Volume per atom, degree of spin polarisation near the Fermi level and density across elemental crystals, computed values

For 6 elemental crystals we computed the volume per atom, degree of spin polarisation near the Fermi level and density with optB86b-vdW in VASP, and the results are collected in the table.

| crystal | volume per atom (Å³) | degree of spin polarisation (%) | density (g/cm³) |
|---|---|---|---|
| Ni (fcc) | 10.60 | 79.52 | 9.193 |
| Ni (bcc) | 10.70 | 61.97 | 9.110 |
| Mn (bcc) | 10.62 | 37.40 | 8.593 |
| Co (bcc) | 10.73 | 81.19 | 9.124 |
| Co (fcc) | 10.59 | 74.45 | 9.242 |
| Fe (bcc) | 11.02 | 44.45 | 8.414 |

Among these crystals, Fe has the lowest density, 8.414 g/cm³, while Co (fcc) has the highest density, 9.242 g/cm³. There is a tendency in the table: a larger volume per atom mostly comes with a lower density.

Compare Co (bcc) with Mn. Although Co (bcc) has a larger volume per atom (10.73 Å³ versus 10.62 Å³), its density is higher (9.124 g/cm³ versus 8.593 g/cm³). Density is the mean atomic mass divided by the volume per atom. For Co (bcc) the mean mass is 59 u, against 55 u for Mn, and this outweighs the larger volume per atom of Co (bcc), so Co (bcc) is the denser one.